GPAW calculations at the LDA level supplied the mean nearest-neighbour distance, net spin moment per atom and density of the 6 crystals of two elements collected here. One column stands apart: the mean atomic mass follows from the composition, not from the calculations.

| crystal | structure | mean nearest-neighbour distance (Å) | net moment per atom (μB) | mean atomic mass (u) | density (g/cm³) |
|---|---|---|---|---|---|
| FePd | CsCl type | 2.5685 | 1.653 | 81.1 | 10.328 |
| MnBi | NiAs type | 2.7529 | 1.532 | 132.0 | 10.765 |
| VSe2 | P6_3/mmc | 2.4444 | 0.184 | 69.6 | 6.253 |
| Cr2O3 | R-3c | 1.9091 | 0.000 | 30.4 | 5.679 |
| ScNi3 | Cu3Au type | 2.5488 | 0.000 | 55.3 | 7.838 |
| VSe2 | CdI2 type | 2.4408 | 0.000 | 69.6 | 6.369 |

In most rows, density and mean nearest-neighbour distance move together: a higher density usually comes with a larger mean nearest-neighbour distance. One pair that goes against it is VSe2 (CdI2 type) and VSe2 (P6_3/mmc). Although VSe2 (CdI2 type) has the higher density, 6.369 g/cm³ compared with 6.253 g/cm³, its mean nearest-neighbour distance of 2.4408 Å is smaller than the 2.4444 Å of VSe2 (P6_3/mmc). Of all the crystals listed, MnBi has the largest mean nearest-neighbour distance (2.7529 Å) and Cr2O3 the smallest mean nearest-neighbour distance (1.9091 Å). Compared with measurements, LDA usually gives slightly smaller volumes and hence slightly higher densities.